Calculated effective hole mass and band gap of crystals of four elements

We calculated the effective hole mass and band gap of 11 crystals of four elements with LDA in GPAW with local orbitals. The results are collected in the table. The structures used here had been relaxed with rev-vdW-DF2 in a previous step.

| crystal | structure | hole mass (mₑ) | band gap (eV) |
|---|---|---|---|
| Ge2BiSbTe5 | P3m1 | 0.058 | 0.390 |
| GeBi3SbTe7 | P3m1 | 0.074 | 0.334 |
| Sn8Te2Se5S | Pm | 0.250 | 0.436 |
| Ge4Te2SeS | Cm | 0.315 | 0.448 |
| InGe2SbSe5 | P3m1 | 0.357 | 0.485 |
| Ge8Te2Se5S | Pm | 0.367 | 0.445 |
| HfSn2SeS5 | P3m1 | 0.591 | 0.546 |
| ZrSn2SeS5 | P3m1 | 0.668 | 0.523 |
| W3MoSe3S5 | Pm | 0.797 | 0.886 |
| InGe2BiS5 | P3m1 | 0.824 | 0.677 |
| WMoTe2Se2 | Cm | 1.450 | 0.758 |

Crystals with a larger band gap mostly have a larger effective hole mass as well. The tendency fails for Ge2BiSbTe5 and GeBi3SbTe7. Although Ge2BiSbTe5 has the larger band gap, 0.390 eV against 0.334 eV, its effective hole mass of 0.058 mₑ is smaller than the 0.074 mₑ of GeBi3SbTe7. Of the crystals in the table, 3 contain antimony. Their mean band gap is 0.403 eV, while the others average 0.590 eV. The largest band gap belongs to W3MoSe3S5 (0.886 eV). The smallest belongs to GeBi3SbTe7 (0.334 eV).